This memo reports density of states near the Fermi level and substitution energy for 8 point defects in crystals that contain hafnium. All values come from PBE calculations in Quantum ESPRESSO.

\begin{tabular}{lrrrr}
\hline
crystal & crystal structure & defect & DOS within 0.4 eV of the Fermi level (states/eV per atom) & substitution energy (eV) \\
\hline
HfTi3N4 & R-3m & W-doped, cell of 32 atoms & 0.40 & 3.4 \\
HfTi2CN2 & P3m1 & W-doped, cell of 24 atoms & 0.38 & 2.4 \\
Hf3N2 & R-3m & Nb-doped, cell of 35 atoms & 0.35 & 0.6 \\
Hf3TiC4 & R-3m & P-doped, cell of 32 atoms & 0.17 & 0.2 \\
Hf2S & P6\_3/mmc & Zr-doped, cell of 24 atoms & 0.43 & -0.1 \\
Hf3TiN4 & Pm-3m & Zr-doped, cell of 32 atoms & 0.36 & -0.1 \\
HfNi2 & cubic Laves & Ir-doped, cell of 24 atoms & 0.77 & -0.8 \\
ZrHfNbN3 & Imm2 & O-doped, cell of 30 atoms & 0.33 & -1.5 \\
\hline
\end{tabular}

W-doped HfTi3N4 has the highest substitution energy in the table, at 3.4 eV, and O-doped ZrHfNbN3 the lowest, at −1.5 eV. Across the table, the substitution energy and the density of states near the Fermi level vary without a clear connection. All defects are neutral, and their energies refer to atoms exchanged with the pure elements.